### Table of point defects in crystals that contain antimony with computed maximum shift of a host atom, defect formation energy and outward shift of the neighbours

The table below lists maximum shift of a host atom, defect formation energy and outward shift of the neighbours for 8 point defects in crystals that contain antimony, all calculated with PBEsol in VASP.

| crystal | crystal structure | defect | max. shift of a host atom (Å) | defect formation energy (eV) | mean outward shift of neighbours (Å) |
|---|---|---|---|---|---|
| In4SbP3 | P-43m | In vacancy, cell of 31 atoms | 2.2 | 2.5 | −0.626 |
| Al3InSb4 | P-43m | In vacancy, cell of 31 atoms | 0.5 | 2.1 | −0.481 |
| In6SbAs2P3 | P-4m2 | In vacancy (site 3 of 3), cell of 23 atoms | 0.3 | 3.7 | −0.293 |
| GaInSbN | R3m | Ga-on-In antisite, cell of 28 atoms | 0.2 | 0.2 | −0.208 |
| In3Sb2As | P3m1 | As-on-Sb antisite (site 1 of 2), cell of 24 atoms | 0.1 | −0.2 | −0.122 |
| Ga2InSbN2 | Imm2 | Sb-on-In antisite, cell of 30 atoms | 0.1 | 0.4 | 0.009 |
| InSb3Te3Se3 | – | Te-on-Se antisite (site 2 of 3), sheet, cell of 20 atoms | 0.0 | 0.2 | 0.024 |
| GaInSbAs | Pmm2 | Sb-on-In antisite, cell of 32 atoms | 0.2 | 1.3 | 0.109 |

As a rule, crystals with a larger outward shift of the neighbours here have a smaller maximum shift of a host atom, though not every pair follows it. The tendency does not hold for the Sb-on-In antisite in GaInSbAs and the As-on-Sb antisite in In3Sb2As. The outward shift of the neighbours is 0.109 Å for the Sb-on-In antisite in GaInSbAs and −0.122 Å for the As-on-Sb antisite in In3Sb2As, while the maximum shift of a host atom is 0.2 Å and 0.1 Å respectively, so the maximum shift of a host atom of the Sb-on-In antisite in GaInSbAs is larger. A note on conventions: the defects are neutral, and atoms are exchanged with the pure elements.